## Band gap and surface energy for a set of films that contain tellurium

In the table below are the band gap and surface energy of 8 films that contain tellurium. These values were not taken from elsewhere but calculated by us with LDA in GPAW 26.7.0.

| crystal | crystal structure | film | band gap (eV) | surface energy (J/m²) |
|---|---|---|---|---|
| Hg3TeS2(11-20) | P3m1 | 6.4 Å | 0.78 | 0.3 |
| Bi3SbTe5Se(010) | Cm | 4.3 Å | 0.98 | 0.4 |
| Cr3Te(110) | Fm-3m | 8.3 Å | 0.00 | 1.3 |
| CrAgTeSe(11-20) | R3m | 7.5 Å | 0.00 | 0.6 |
| TlBiTeSe(11-20) | R3m | 4.3 Å | 1.09 | 0.4 |
| InCuTe2(110) | I-42d | 6.5 Å | 0.16 | 0.4 |
| ZnTe(11-20) | wurtzite | 8.5 Å | 2.11 | 0.4 |
| MnCdTe2(11-20) | P-3m1 | 6.1 Å | 0.00 | 0.5 |

Looking across the table, the surface energy and the band gap mostly move in opposite directions, so that a higher surface energy usually comes with a smaller band gap. This tendency does not hold everywhere. ZnTe(11-20) has a higher surface energy than Hg3TeS2(11-20) (0.4 J/m² against 0.3 J/m²), yet its band gap of 2.11 eV is larger than the 0.78 eV of Hg3TeS2(11-20).